# Crystals of space group P-3m1 compared by density, mean nearest-neighbour distance and density of states near the Fermi level

The table below holds calculated values of density, mean nearest-neighbour distance and density of states near the Fermi level for 11 crystals of space group P-3m1. All of them come from vdW-DF-cx runs in SIESTA.

```
crystal   density (g/cm³)  mean nearest-neighbour distance (Å)  DOS within 0.2 eV of the Fermi level (states/eV per atom)
YBr                  4.75                                2.898                                                        1.3
NbSeS                5.58                                2.522                                                        0.9
Cu2Rh               10.28                                2.542                                                        0.8
ReSeS                8.94                                2.450                                                        0.6
Al6Co2Ni             4.13                                2.444                                                        0.6
AlIn2As3             6.05                                2.764                                                        0.5
SnTeSe               6.13                                2.914                                                        0.5
AuSn2Sb              8.61                                2.939                                                        0.5
Al3Cu2               4.63                                2.481                                                        0.3
Cu2Ag                9.70                                2.563                                                        0.3
PtSnSe4              7.46                                2.653                                                        0.1
```

Across these crystals, the density does not follow the mean nearest-neighbour distance in any clear way. Averaged over the 3 crystals that contain aluminium, the density is 4.94 g/cm³. The remaining crystals average 7.68 g/cm³.